### Table of band gap and ionisation energy for films that contain phosphorus

The values in the following table are band gap and ionisation energy for 7 films that contain phosphorus, all computed with PBE+D3(BJ) in GPAW. Before these calculations, all structures were relaxed with PBE.

```json
[
  {"crystal": "GaAlP2(11-20)", "crystal structure": "P3m1", "film": "7.8 Å", "band gap (eV)": 1.8, "ionisation energy (eV)": 5.724},
  {"crystal": "Al2GaP3(010)", "crystal structure": "Cc", "film": "5.8 Å", "band gap (eV)": 0.5, "ionisation energy (eV)": 5.588},
  {"crystal": "AlInP2(11-20)", "crystal structure": "R3m", "film": "8.1 Å", "band gap (eV)": 1.5, "ionisation energy (eV)": 5.546},
  {"crystal": "InP(10-10)", "crystal structure": "wurtzite", "film": "3.6 Å", "band gap (eV)": 1.9, "ionisation energy (eV)": 5.258},
  {"crystal": "Ga3SbAsP(010)", "crystal structure": "Cm", "film": "8.2 Å", "band gap (eV)": 1.0, "ionisation energy (eV)": 4.943},
  {"crystal": "LiBeP(100)", "crystal structure": "P4/nmm", "film": "9.0 Å", "band gap (eV)": 1.3, "ionisation energy (eV)": 4.436},
  {"crystal": "Li4CdP2(11-20)", "crystal structure": "R-3m", "film": "4.4 Å", "band gap (eV)": 1.3, "ionisation energy (eV)": 3.784}
]
```

In this table I see no clear relation between ionisation energy and band gap. GaAlP2(11-20) has the highest ionisation energy here, at 5.724 eV, and Li4CdP2(11-20) the lowest, at 3.784 eV. Averaged over the 3 crystals that contain aluminium, the ionisation energy is 5.619 eV. For the rest it is 4.605 eV.